## Crystals that contain lithium: calculated band gap and formation energy

For 9 crystals that contain lithium, the table shows the band gap and formation energy. These were obtained from PBE+D3(BJ) calculations in GPAW 26.7.0. The mean atomic mass in the table was not calculated. It is taken from the formula.

| crystal | band gap (eV) | mean atomic mass (u) | formation energy (eV/atom) |
|---|---|---|---|
| LiHO (Pmc2_1) | 4.656 | 8 | -1.5982 |
| Li2CuBr2Cl (P3m1) | 2.156 | 45 | -1.2776 |
| LiInPCl (R3m) | 1.016 | 47 | -0.8088 |
| Li2PbAsN (P4/mmm) | 0.000 | 62 | -0.0917 |
| LiAgGe (P6_3/mmc) | 0.000 | 62 | -0.1957 |
| LiSbSe2 (P4/nmm) | 0.000 | 72 | -0.6256 |
| LiW3S6 (P-3m1) | 0.000 | 75 | -0.7491 |
| LiAuGe (P6_3/mmc) | 0.000 | 92 | -0.4117 |
| LiAuI4 (P2_1/c) | 0.493 | 119 | -0.7379 |

The band gap and the formation energy tend to move in opposite directions. Where the band gap is larger, the formation energy is mostly lower. LiAuI4 does not fit the pattern when set beside LiW3S6. Its band gap is larger (0.493 eV against 0.000 eV). Its formation energy is higher (-0.7379 eV/atom against -0.7491 eV/atom). The formation energy of Li2PbAsN is -0.0917 eV/atom, the highest in the table. The formation energy of LiHO is -1.5982 eV/atom, the lowest.